Formation energy, mean nearest-neighbour distance and density, calculated for crystals that contain tantalum

We calculated formation energy, mean nearest-neighbour distance and density for 9 crystals that contain tantalum with PBEsol, running Quantum ESPRESSO. The values follow. Mean atomic masses come from the formulas, not from the calculations.

```
crystal    structure  formation energy (eV/atom)  mean nearest-neighbour distance (Å)  mean atomic mass (u)  density (g/cm³)
Ta5NbC6         Pmmm                      −0.676                               2.2147                  89.1           13.522
LiTaO3          R-3c                      −2.776                               1.9675                  47.2            7.443
TaWO4           Cmmm                      −2.273                               1.9939                  71.5           10.470
Ti3Ta2Cu5       P3m1                       0.158                               2.6237                  82.3            9.489
Ta3V2C5         Immm                      −0.578                               2.1505                  70.5           11.496
Ta4Cr2N3        C2/m                      −0.840                               2.0490                  96.6           13.438
TaNb3O8         Cmmm                      −2.635                               2.0093                  49.0            6.973
NaTaN2          R-3m                      −1.025                               2.1988                  58.0            8.149
TaP          WC type                      −1.023                               2.5173                 106.0           11.381
```

As a rule, though not in every case, the crystals with a larger mean nearest-neighbour distance also have a higher formation energy. The tendency fails for TaP and Ta3V2C5: mean nearest-neighbour distance 2.5173 Å against 2.1505 Å, formation energy −1.023 eV/atom against −0.578 eV/atom. The crystal with the larger mean nearest-neighbour distance, TaP, has the lower formation energy. For the 3 crystals that contain oxygen, the formation energy averages −2.561 eV/atom. The remaining crystals average −0.664 eV/atom.